Maximum gap near the Fermi level and maximum atomic spin moment across a set of point defects in crystals that contain oxygen

Using HSEsol in VASP, maximum gap near the Fermi level and maximum atomic spin moment were calculated for 10 point defects in crystals that contain oxygen, and the table gives the results. The crystal structures were relaxed beforehand with another method, r2SCAN.

```
crystal   crystal structure                                      defect  max. gap near the Fermi level (eV)  max. spin moment of an atom (μB)
RbMgBO3            P6_3/mmc                Mg vacancy, cell of 35 atoms                                5.42                              0.13
LaYTa2O8                 C2           Cu interstitial, cell of 25 atoms                                2.77                              0.16
LuVO4                I4_1/a                  Sn-doped, cell of 24 atoms                                3.43                              0.25
LuYTa2O8                 P2                  Ti-doped, cell of 24 atoms                                4.45                              0.27
SrTiO3               I4/mcm                  Na-doped, cell of 40 atoms                                2.73                              0.35
HfO2                 rutile                                     12.5% F                                4.40                              0.36
HfSn3O8                Pmmm  Sn vacancy (site 3 of 3), cell of 23 atoms                                1.70                              0.54
ZnCO3                  R-3c                 C vacancy, cell of 39 atoms                                2.26                              1.07
NiP2O6                 C2/c  Ni vacancy (site 2 of 2), cell of 35 atoms                                2.12                              1.94
MnWO4                  P2/c                 W vacancy, cell of 23 atoms                                1.71                              3.84
```

With 3.84 μB, the W vacancy in MnWO4 has the largest maximum atomic spin moment in the table, while the Mg vacancy in RbMgBO3 has the smallest, 0.13 μB. On the whole, the crystals with a larger maximum gap near the Fermi level are those with a smaller maximum atomic spin moment, with some exceptions.

Ti-doped LuYTa2O8 runs against this: its maximum gap near the Fermi level is larger than that of the Cu interstitial in LaYTa2O8 (4.45 eV against 2.77 eV), yet its maximum atomic spin moment, 0.27 μB, is larger than the 0.16 μB of the Cu interstitial in LaYTa2O8. A clear contrast appears between the Sn vacancy in HfSn3O8 and the W vacancy in MnWO4: nearly equal in maximum gap near the Fermi level (1.70 eV, 1.71 eV), they differ in maximum atomic spin moment (0.54 μB, 3.84 μB).